We look at 9 crystals of three elements. The table gives their volume per atom, formation energy and density. The values were calculated in UPET 0.3.1 with PET-OMat-S.

\begin{tabular}{lrrr}
\hline
crystal & volume per atom (Å³) & formation energy (eV/atom) & density (g/cm³) \\
\hline
Hf2TiN3 (C2/m) & 11.1 & -1.79 & 11.2 \\
ErNi4Re (F-43m) & 13.5 & -0.05 & 12.1 \\
Zr4CN2 (I4/mmm) & 14.2 & -1.35 & 6.8 \\
ZnAg2Au (Pmm2) & 17.1 & -0.09 & 11.6 \\
NbMoN2 (P6\_3/mmc) & 10.6 & -0.79 & 8.5 \\
Fe2RuSn3 (Imma) & 18.7 & -0.02 & 8.4 \\
SrGa2In2 (Imm2) & 26.2 & -0.33 & 5.8 \\
ZrWTe8 (P422) & 30.4 & -0.28 & 7.1 \\
Cd3PbSe4 (Amm2) & 32.5 & -0.53 & 5.5 \\
\hline
\end{tabular}

- The density and the volume per atom mostly move in opposite ways. A crystal with a higher density usually has a smaller volume per atom.
- ErNi4Re has a higher density than NbMoN2 (12.1 g/cm³ against 8.5 g/cm³). Yet its volume per atom is larger: 13.5 Å³ against 10.6 Å³.
- Consider the masses. The atoms in ErNi4Re weigh 98.0 u on average, against 54.2 u in NbMoN2. That is why ErNi4Re is the denser crystal even though its volume per atom is larger. Density is mean atomic mass over volume per atom.
- The tendency fails for Fe2RuSn3 and Zr4CN2 too. For Fe2RuSn3, the density is 8.4 g/cm³. For Zr4CN2, it is 6.8 g/cm³. So Fe2RuSn3 has the higher density. But the volume per atom of Fe2RuSn3 is 18.7 Å³, and that of Zr4CN2 is 14.2 Å³. The volume per atom of Fe2RuSn3 is therefore larger.
- Density equals mean atomic mass divided by volume per atom. For Fe2RuSn3 the mean atomic mass is 94.8 u. For Zr4CN2 it is 57.8 u. This difference outweighs the larger volume per atom of Fe2RuSn3, and so Fe2RuSn3 is denser.
- The density ranges from 5.5 g/cm³ for Cd3PbSe4 to 12.1 g/cm³ for ErNi4Re.